Table: maximum zone-centre phonon frequency without LO shift, static permittivity, refractive index and band gap of crystals that contain oxygen

The following table covers 16 crystals that contain oxygen. It shows their calculated maximum zone-centre phonon frequency without LO shift, static permittivity, refractive index and band gap, obtained with PBEsol in VASP 6.6.1.

```json
[
  {"crystal": "Ba2TaBiO6", "structure": "C2/m", "max. phonon at Γ, no LO shift (cm⁻¹)": 761.21, "static relative permittivity": 70.0, "long-wavelength refractive index": 2.39, "band gap (eV)": 2.38},
  {"crystal": "Zr3HfO8", "structure": "P-42m", "max. phonon at Γ, no LO shift (cm⁻¹)": 706.67, "static relative permittivity": 54.1, "long-wavelength refractive index": 2.34, "band gap (eV)": 4.08},
  {"crystal": "La4TeSO4", "structure": "Cmmm", "max. phonon at Γ, no LO shift (cm⁻¹)": 534.94, "static relative permittivity": 41.0, "long-wavelength refractive index": 2.53, "band gap (eV)": 2.34},
  {"crystal": "ZrHfTiGeO8", "structure": "I-4", "max. phonon at Γ, no LO shift (cm⁻¹)": 767.07, "static relative permittivity": 24.0, "long-wavelength refractive index": 2.33, "band gap (eV)": 3.21},
  {"crystal": "HfSiO4", "structure": "I-4m2", "max. phonon at Γ, no LO shift (cm⁻¹)": 803.48, "static relative permittivity": 15.8, "long-wavelength refractive index": 1.97, "band gap (eV)": 4.05},
  {"crystal": "LiLaO2", "structure": "P6_3/mmc", "max. phonon at Γ, no LO shift (cm⁻¹)": 860.34, "static relative permittivity": 14.5, "long-wavelength refractive index": 1.90, "band gap (eV)": 3.09},
  {"crystal": "ScAgO2", "structure": "R-3m", "max. phonon at Γ, no LO shift (cm⁻¹)": 635.26, "static relative permittivity": 13.3, "long-wavelength refractive index": 2.47, "band gap (eV)": 2.19},
  {"crystal": "Ga2CdO4", "structure": "spinel", "max. phonon at Γ, no LO shift (cm⁻¹)": 692.85, "static relative permittivity": 11.6, "long-wavelength refractive index": 2.14, "band gap (eV)": 1.70},
  {"crystal": "LuAgO2", "structure": "R-3m", "max. phonon at Γ, no LO shift (cm⁻¹)": 619.97, "static relative permittivity": 11.0, "long-wavelength refractive index": 2.32, "band gap (eV)": 2.16},
  {"crystal": "GaCuO2", "structure": "R-3m", "max. phonon at Γ, no LO shift (cm⁻¹)": 704.93, "static relative permittivity": 10.4, "long-wavelength refractive index": 2.44, "band gap (eV)": 0.93},
  {"crystal": "LiSbO3", "structure": "R-3", "max. phonon at Γ, no LO shift (cm⁻¹)": 640.32, "static relative permittivity": 10.4, "long-wavelength refractive index": 1.90, "band gap (eV)": 2.95},
  {"crystal": "YAsO4", "structure": "I4_1/amd", "max. phonon at Γ, no LO shift (cm⁻¹)": 863.11, "static relative permittivity": 9.9, "long-wavelength refractive index": 1.91, "band gap (eV)": 3.79},
  {"crystal": "CaCdC2O6", "structure": "R-3", "max. phonon at Γ, no LO shift (cm⁻¹)": 1408.78, "static relative permittivity": 9.3, "long-wavelength refractive index": 1.75, "band gap (eV)": 3.54},
  {"crystal": "CdSO4", "structure": "Pmn2_1", "max. phonon at Γ, no LO shift (cm⁻¹)": 1090.27, "static relative permittivity": 8.8, "long-wavelength refractive index": 1.78, "band gap (eV)": 3.25},
  {"crystal": "RbPTeH2O3", "structure": "Cm", "max. phonon at Γ, no LO shift (cm⁻¹)": 2356.00, "static relative permittivity": 6.6, "long-wavelength refractive index": 1.81, "band gap (eV)": 2.83},
  {"crystal": "Li3PO4", "structure": "Pmn2_1", "max. phonon at Γ, no LO shift (cm⁻¹)": 1024.90, "static relative permittivity": 5.5, "long-wavelength refractive index": 1.60, "band gap (eV)": 5.95}
]
```

- Compare the columns for maximum zone-centre phonon frequency without LO shift and refractive index. Where the maximum zone-centre phonon frequency without LO shift is higher, the refractive index is mostly lower.
- Not every pair fits. Compare ZrHfTiGeO8 (maximum zone-centre phonon frequency without LO shift 767.07 cm⁻¹, refractive index 2.33) with LiSbO3 (maximum zone-centre phonon frequency without LO shift 640.32 cm⁻¹, refractive index 1.90). The maximum zone-centre phonon frequency without LO shift is higher for ZrHfTiGeO8, and yet the refractive index is higher.
- ScAgO2 has a maximum zone-centre phonon frequency without LO shift of 635.26 cm⁻¹ and LiSbO3 one of 640.32 cm⁻¹, so the two are nearly equal in this respect. Their refractive index tells a different story: 2.47 for ScAgO2, 1.90 for LiSbO3.
- The refractive index is highest for La4TeSO4 (2.53) and lowest for Li3PO4 (1.60).